## Ionisation energy and band gap for a set of films that contain aluminium

The table lists the ionisation energy and band gap of 10 films that contain aluminium. All values were calculated with PBE+D3 in SIESTA 5.4.2. The structures come from an earlier relaxation with PBE.

| crystal | crystal structure | film | ionisation energy (eV) | band gap (eV) |
|---|---|---|---|---|
| AlN(11-20) | wurtzite | 9.4 Å | 5.79 | 3.04 |
| Al2InN3(11-20) | P3m1 | 9.8 Å | 5.13 | 1.20 |
| GaAlP2(010) | Pmc2_1 | 20.2 Å | 5.33 | 1.37 |
| Al2Ga2InSb5(11-20) | R3m | 6.7 Å | 4.60 | 0.17 |
| AlGaO3(11-20) | R3c | 4.9 Å | 6.75 | 1.89 |
| AlIn4P5(100) | Imm2 | 6.2 Å | 5.28 | 0.77 |
| Al2GaP3(100) | I-4m2 | 3.9 Å | 5.72 | 2.25 |
| AlCuNCl(11-20) | P3m1 | 9.7 Å | 5.05 | 1.44 |
| GaAlN2(010) | Cm | 6.3 Å | 5.77 | 2.27 |
| Al2AsP(11-20) | R3m | 4.0 Å | 5.67 | 2.15 |

Where the ionisation energy is higher, the band gap is mostly larger too. Not every crystal fits. AlGaO3(11-20) has the higher ionisation energy (6.75 eV, against 5.72 eV for Al2GaP3(100)) but the smaller band gap (1.89 eV, against 2.25 eV). Of the crystals listed, 3 contain indium. Their mean ionisation energy is 5.00 eV, while the remaining crystals average 5.73 eV. Among these crystals, AlGaO3(11-20) has the highest ionisation energy (6.75 eV) and Al2Ga2InSb5(11-20) the lowest ionisation energy (4.60 eV).